The following table reports calculated values of the Young's modulus, Poisson's ratio and elastic constant C13 for 15 crystals of space group R3m that contain selenium, obtained at the PET-MAD-S 1.6 level in UPET 0.3.1. Unlike the other entries, the mean atomic mass is taken from the formula rather than from the calculations.

```
crystal       mean atomic mass (u)  Young's modulus (GPa)  Poisson's ratio  C13 (GPa)
Cd6Hg2Te6SeS                 122.0                   35.7            0.353       27.3
Mg5Te3Se2                     66.2                   39.9            0.332       25.1
Mg3ZnTe3Se                    75.0                   40.0            0.335       25.2
GeSnTeSe                      99.5                   44.8            0.225       20.6
MgPb3Te2Se2                  132.4                   53.4            0.294       32.8
NaYTeSe                       79.6                   55.6            0.227       18.3
Zr4Te3SeS4                    79.6                   56.0            0.252       18.9
Zn5Cd2Se7                     78.9                   62.1            0.315       34.6
Zn4CdTeSe4                    81.7                   63.1            0.304       32.6
Zn5Te3Se2                     86.8                   68.3            0.279       28.2
MgZn4SeS4                     49.3                   77.6            0.310       40.4
MgPbSeS                       85.6                   83.0            0.262       39.1
Mg3Pb5SeS7                    88.3                   83.5            0.272       44.3
CoCuSeO                       54.4                  102.6            0.359       85.0
CoPtSeO                       87.2                  170.7            0.334      111.4
```

On the whole, the Young's modulus and the elastic constant C13 rise together: where the Young's modulus is higher, the elastic constant C13 is usually higher too. One pair that goes against it is NaYTeSe and Cd6Hg2Te6SeS. Although NaYTeSe has the higher Young's modulus, 55.6 GPa compared with 35.7 GPa, its elastic constant C13 of 18.3 GPa is lower than the 27.3 GPa of Cd6Hg2Te6SeS. The comparison of Zr4Te3SeS4 with Mg3ZnTe3Se also breaks the pattern: with 56.0 GPa against 40.0 GPa, Zr4Te3SeS4 has the higher Young's modulus of the two, while its elastic constant C13 (18.9 GPa) is lower than that of Mg3ZnTe3Se (25.2 GPa). NaYTeSe has the lowest elastic constant C13 in the table, 18.3 GPa, whereas that of CoPtSeO, 111.4 GPa, is the highest.